## Crystals that contain vanadium: calculated shear modulus and longitudinal speed of sound

The shear modulus and longitudinal speed of sound of 13 crystals that contain vanadium were determined by PBEsol calculations in the unnamed code and are presented below.

| crystal | structure | shear modulus (GPa) | longitudinal speed of sound (km/s) |
|---|---|---|---|
| V5Au | Cmmm | 76 | 5.7 |
| TaVC2 | R3m | 72 | 6.1 |
| NbVC2 | P4/mmm | 217 | 9.3 |
| VW3 | Cmmm | 128 | 5.3 |
| V3CN2 | Immm | 186 | 9.6 |
| VRh3 | Cu3Au type | 177 | 6.8 |
| TiVO4 | Pmn2_1 | 58 | 6.3 |
| V3Mo | Cmcm | 47 | 6.0 |
| VO | Pm-3m | 165 | 9.4 |
| V2Ir3Ru3 | R-3m | 186 | 6.2 |
| VWO4 | Pmn2_1 | 55 | 4.9 |
| HfV3N4 | P4/mmm | 160 | 7.7 |
| TaVMoC2 | R3m | 146 | 6.8 |

Of all entries, V3CN2 shows the highest longitudinal speed of sound, 9.6 km/s, whereas the longitudinal speed of sound of VWO4, 4.9 km/s, is the lowest. With some exceptions, the crystals with a higher longitudinal speed of sound also show a higher shear modulus.

This tendency is not without exceptions. Although HfV3N4 has the higher longitudinal speed of sound (7.7 km/s against 6.2 km/s for V2Ir3Ru3), its shear modulus of 160 GPa is lower than that of V2Ir3Ru3, 186 GPa. Likewise, TiVO4 does not follow the trend when compared with VW3: its longitudinal speed of sound is higher (6.3 km/s against 5.3 km/s), whereas its shear modulus, at 58 GPa, is lower than the 128 GPa of VW3.